Point defects in crystals that contain oxygen: maximum atomic spin moment and distance to the site's neighbours

Listed here are 10 point defects in crystals that contain oxygen and their maximum atomic spin moment and distance to the site's neighbours, each value calculated by the unnamed code with r2SCAN.

| crystal | crystal structure | defect | max. spin moment of an atom (μB) | mean distance to neighbours (Å) |
|---|---|---|---|---|
| Cu2O | Pn-3m | Sb-doped, cell of 24 atoms | 0.2 | 2.25 |
| YTaO4 | C2/c | Sr-doped, cell of 24 atoms | 0.1 | 2.50 |
| Nb2Cu3O8 | P-1 | F-doped, cell of 26 atoms | 0.7 | 2.22 |
| InCuO2 | R-3m | P-doped, cell of 28 atoms | 0.1 | 2.02 |
| NiMoO4 | P2/c | Al-doped, cell of 24 atoms | 1.6 | 1.93 |
| La2MgCoO6 | R-3 | Ir-doped, cell of 40 atoms | 1.0 | 1.94 |
| Ta2O5 | Pmmn | 2.5% As | 0.5 | 2.39 |
| RuO2 | P4_2/mnm | Mn-doped, cell of 24 atoms | 2.7 | 1.92 |
| SiO2 | P4_12_12 | Pt-doped, cell of 24 atoms | 0.8 | 1.91 |
| TaInO4 | P2/c | 3.12% H | 0.1 | 2.11 |

A larger maximum atomic spin moment generally goes with a smaller distance to the site's neighbours here, though not in every case. Compare Ta2O5 with 2.5% As and P-doped InCuO2. Ta2O5 with 2.5% As has a larger maximum atomic spin moment (0.5 μB vs 0.1 μB), but its distance to the site's neighbours is larger: 2.39 Å vs 2.02 Å. For the 3 crystals that contain tantalum, mean maximum atomic spin moment is 0.2 μB. For all others it is 1.0 μB.